# Table of minimum direct gap, ionisation energy and electron affinity for films that contain scandium

We now look at 9 films that contain scandium. Their minimum direct gap, ionisation energy and electron affinity, as given below, come from LDA calculations carried out in CP2K. All structures had first been relaxed with PBEsol, and the calculations were then done on those structures.

```
crystal          crystal structure    film  minimum direct gap (eV)  ionisation energy (eV)  electron affinity (eV)
Sc2AlN3(001)                  Immm   9.2 Å                      0.9                   3.629                     2.8
Sc2GaN3(001)                I4/mmm  19.7 Å                      0.2                   3.878                     3.7
Sc3Ga2N5(110)               I4/mmm   4.4 Å                      0.5                   4.213                     3.7
Sc2Al2InN5(100)               C2/m  13.2 Å                      0.6                   4.265                     3.9
ScGaN2(11-20)                 R-3m   7.8 Å                      0.8                   4.274                     3.5
LaYSc2O6(010)                   Cm   3.5 Å                      2.9                   5.549                     2.7
NaScSi2O6(001)                C2/c   7.7 Å                      1.7                   5.841                     4.2
ScGaO3(100)                   C2/m   6.3 Å                      3.6                   7.020                     3.5
Sc2O3(0001)                  P-3m1  22.2 Å                      3.9                   7.290                     3.8
```

Knowing the ionisation energy of a crystal here tells us little about its electron affinity. Among these crystals, NaScSi2O6(001) has the largest electron affinity, at 4.2 eV, and LaYSc2O6(010) the smallest electron affinity, at 2.7 eV.